Below are the band gap, ionisation energy, surface energy and electron affinity of 8 films that contain hydrogen. All values come from calculations with PBEsol in VASP.

| crystal | crystal structure | film | band gap (eV) | ionisation energy (eV) | surface energy (J/m²) | electron affinity (eV) |
|---|---|---|---|---|---|---|
| BaTlSiH(11-20) | P3m1 | 4.5 Å | 0.2 | 3.556 | 0.8 | 3.340 |
| K2HBrO(100) | P2_1/m | 12.6 Å | 3.4 | 4.474 | 0.2 | 1.093 |
| CuH(11-20) | wurtzite | 4.2 Å | 0.8 | 4.677 | 0.7 | 3.849 |
| K2PtH4(100) | I4/mmm | 11.3 Å | 2.5 | 4.934 | 0.2 | 2.393 |
| Mg2OsH6(111) | Fm-3m | 15.3 Å | 3.2 | 5.201 | 0.5 | 1.986 |
| AlH3(001) | Pnnm | 8.6 Å | 2.1 | 5.667 | 0.9 | 3.577 |
| InHO2(100) | Pmn2_1 | 6.6 Å | 1.7 | 6.758 | 1.2 | 5.031 |
| Mg3H2Cl4(100) | I4/mmm | 10.9 Å | 4.1 | 7.379 | 0.2 | 3.267 |

Taken over the whole table, a lower surface energy is mostly found together with a larger band gap. With a band gap of 2.1 eV, AlH3(001) exceeds CuH(11-20) (0.8 eV) in this respect, yet the surface energy of AlH3(001), 0.9 J/m², is higher than that of CuH(11-20), 0.7 J/m².